For each of 18 point defects in crystals that contain carbon, the table gives the change in volume per atom and distance to the site's neighbours as calculated with PBE in the unnamed plane-wave code.

```
crystal     crystal structure                                                             defect  change in volume (%)  mean distance to neighbours (Å)
ZnSiCS                    R3m                                          N-doped, cell of 28 atoms                 -0.41                             1.66
LaNiC2                   Amm2                                         Si-doped, cell of 32 atoms                  3.86                             1.76
Ge3C                     P2/m                                                              25% P                  6.32                             1.84
Si8GeC7                    Pm                                                            12.5% P                 -0.28                             1.88
VSi3C4                   P3m1                                          N-doped, cell of 32 atoms                 -0.72                             1.93
Si7SnC8                   R3m                                                            3.12% B                  0.64                             1.96
HfSiC2                   P3m1                                         Al-doped, cell of 32 atoms                  0.87                             2.07
Si4GeSnC2                  Pm                                         As-doped, cell of 32 atoms                  0.60                             2.19
Ti2NbAlC2                P3m1                                         Mo-doped, cell of 48 atoms                 -0.44                             2.23
Ge2Sn2C                    Cm                                                           12.5% In                 -0.60                             2.31
Zr3Ta2C5                 R-3m                                                              20% N                 -1.34                             2.32
LiC                      Immm  Mg-doped, −1% biaxial strain in the (001) plane, cell of 64 atoms                  0.55                             2.34
TiNb5C3N3                  Cm                                                            11.1% O                  0.06                             2.36
Si3Ge4Sn2C               Imm2                                         Al-doped, cell of 30 atoms                  0.46                             2.45
VSiC2                    P3m1                                                             25% Bi                 16.06                             2.46
Hf3NbC4                  R-3m                                          P-doped, cell of 32 atoms                  2.66                             2.46
La6In2CO               P4/mmm                                          N-doped, cell of 40 atoms                  0.31                             2.56
LaNbInC                P6_3mc                                                           12.5% Al                 -0.81                             3.43
```

The change in volume per atom ranges from -1.34 % for Zr3Ta2C5 with 20% N to 16.06 % for VSiC2 with 25% Bi. There is no evident connection here between change in volume per atom and distance to the site's neighbours.